The table below lists the electron affinity, ionisation energy and band gap of 6 films that contain sulfur, all calculated with BLYP in Quantum ESPRESSO 7.5. The atomic positions and cell shapes come from an earlier relaxation with PBEsol, a different method from the one used for the values themselves.

| crystal | crystal structure | film | electron affinity (eV) | ionisation energy (eV) | band gap (eV) |
|---|---|---|---|---|---|
| SrS(001) | – | 15 Å, Sr at the surface | 1.779 | 4.305 | 2.526 |
| Pb3SeS2(11-20) | P-3m1 | 4.2 Å | 2.889 | 4.535 | 1.646 |
| Sr3Pb2S5(001) | – | 15 Å, Pb at the surface | 2.919 | 4.356 | 1.437 |
| CdS(11-20) | wurtzite | 8.3 Å | 4.038 | 5.884 | 1.845 |
| Sr3Cd2S5(001) | – | 15 Å, Cd at the surface | 5.385 | 5.790 | 0.406 |
| Sr3Zn2S5(001) | – | 15 Å, Zn at the surface | 6.059 | 6.283 | 0.224 |

Crystals with a larger band gap tend to have a smaller electron affinity. One exception is CdS(11-20). Its band gap of 1.845 eV is larger than the 1.646 eV of Pb3SeS2(11-20), but its electron affinity, at 4.038 eV, is larger than that of Pb3SeS2(11-20), at 2.889 eV.